### Elastic constant C11, elastic constant C13, elastic constant C44 and density of crystals that contain cadmium

For 9 crystals that contain cadmium we calculated the elastic constant C11, elastic constant C13, elastic constant C44 and density with MACE-MPA-0, using MACE 0.3.16. The results are collected in the table below.

```
crystal,C11 (GPa),C13 (GPa),C44 (GPa),density (g/cm³)
Zn5Cd2Ni5 (P-3m1),158.4,62.29,39.2,8.0
MnCdSn2O6 (R3),252.9,87.16,33.7,6.4
In2CdS4 (I-4),39.9,25.91,26.8,4.1
ZnCdTe2 (I-42d),52.5,33.57,23.4,5.4
MgZn3Cd2O6 (P3m1),143.9,82.88,22.9,5.4
MgCd2Cu3O6 (P3m1),116.9,81.84,13.1,5.7
CdCu7O8 (P3m1),144.6,97.28,12.9,5.9
Li6In5Cd (P3m1),67.3,12.20,9.8,5.1
RbKCd2O3 (R-3m),50.4,-0.75,0.8,3.1
```

A higher elastic constant C11 is, on the whole, accompanied by a higher density. MnCdSn2O6 and Zn5Cd2Ni5 depart from this pattern: with 252.9 GPa against 158.4 GPa, MnCdSn2O6 has the higher elastic constant C11, yet its density of 6.4 g/cm³ is lower than the 8.0 g/cm³ found for Zn5Cd2Ni5. Separating the table into the 3 crystals that contain zinc and the others gives mean densities of 6.3 g/cm³ and 5.0 g/cm³ respectively. The highest density in the table is that of Zn5Cd2Ni5 (8.0 g/cm³), and the lowest is that of RbKCd2O3 (3.1 g/cm³).